Calculated values of volumes per atom are tabulated for 11 crystals that contain antimony. The method is r2SCAN and the program VASP. The mean atomic mass is fixed by the formula and is not an output of the calculations.

```
crystal	volume per atom (Å³)	mean atomic mass (u)
AgSbTe2 (P4/mmm)	28.2	121.21
GaIn4Sb5 (Imm2)	33.9	113.78
AlGa2In2Sb5 (Imm2)	31.5	100.49
TaSbSe5 (I4mm)	47.5	99.65
AgSbSe2 (P3m1)	30.2	96.89
Zn2Sn2Sb3P (C2)	29.1	95.55
MoSbP (Cmc2_1)	17.9	82.89
LuPb2SbO6 (P4/mmm)	14.3	80.71
Al3SbAs2 (P2/m)	20.0	58.76
CaLiSb (P4/nmm)	25.2	56.26
AgSbO3 (cubic perovskite)	12.1	55.53
```

At 47.5 Å³, the volume per atom of TaSbSe5 is the largest in the table. That of AgSbO3, 12.1 Å³, is the smallest. The mean atomic mass and the volume per atom tend to rise together. The tendency does not hold for AgSbTe2 and TaSbSe5. Although AgSbTe2 has the higher mean atomic mass of the two (121.21 u, 99.65 u), its volume per atom of 28.2 Å³ is smaller than the 47.5 Å³ of TaSbSe5. AlGa2In2Sb5 (100.49 u) and TaSbSe5 (99.65 u) are close in mean atomic mass. Their volumes per atom, 31.5 Å³ and 47.5 Å³, are not.